Lithium vacancies, density of states near the Fermi level, outward shift of the neighbours and defect formation energy

The table lists density of states near the Fermi level, outward shift of the neighbours and defect formation energy for 8 lithium vacancies, calculated with r2SCAN in the unnamed plane-wave code.

| crystal | crystal structure | defect | DOS within 0.4 eV of the Fermi level (states/eV per atom) | mean outward shift of neighbours (Å) | defect formation energy (eV) |
|---|---|---|---|---|---|
| LiFeP | P4/nmm | Li vacancy, cell of 23 atoms | 0.66 | 0.00 | 1.68 |
| Li7Pb2 | Cmmm | Li vacancy (site 1 of 6), cell of 35 atoms | 0.18 | -0.20 | 0.24 |
| Li2In2Ag | R3m | Li vacancy (8-fold site), cell of 34 atoms | 0.23 | -0.23 | 0.59 |
| Li | bcc | Li vacancy, cell of 53 atoms | 0.44 | -0.21 | 0.60 |
| LiTiO2 | R-3m | Li vacancy, cell of 27 atoms | 0.42 | 0.10 | 1.45 |
| LiHg3 | P6_3/mmc | Li vacancy, +1.2% biaxial strain in the (0001) plane, cell of 23 atoms | 0.30 | -0.03 | 0.19 |
| Li7Mg | P-6m2 | Li vacancy (site 3 of 3), cell of 47 atoms | 0.42 | -0.04 | 0.79 |
| Li7Sn2 | Cmmm | Li vacancy (site 1 of 6), cell of 35 atoms | 0.16 | -0.20 | 0.27 |

The highest density of states near the Fermi level belongs to the Li vacancy in LiFeP, at 0.66 states/eV per atom. The lowest belongs to the Li vacancy in Li7Sn2, at 0.16 states/eV per atom. Defect formation energy and density of states near the Fermi level tend to rise together: where defect formation energy is higher, density of states near the Fermi level is mostly higher. One exception: the Li vacancy in Li7Sn2, with defect formation energy 0.27 eV, has a density of states near the Fermi level of 0.16 states/eV per atom, while the Li vacancy in LiHg3, with defect formation energy 0.19 eV, has 0.30 states/eV per atom. So the Li vacancy in Li7Sn2 has the higher defect formation energy but its density of states near the Fermi level is lower. For the Li vacancy in Li2In2Ag and the Li vacancy in Li, defect formation energy is almost the same (0.59 eV, 0.60 eV), while density of states near the Fermi level is clearly not (0.23 states/eV per atom, 0.44 states/eV per atom).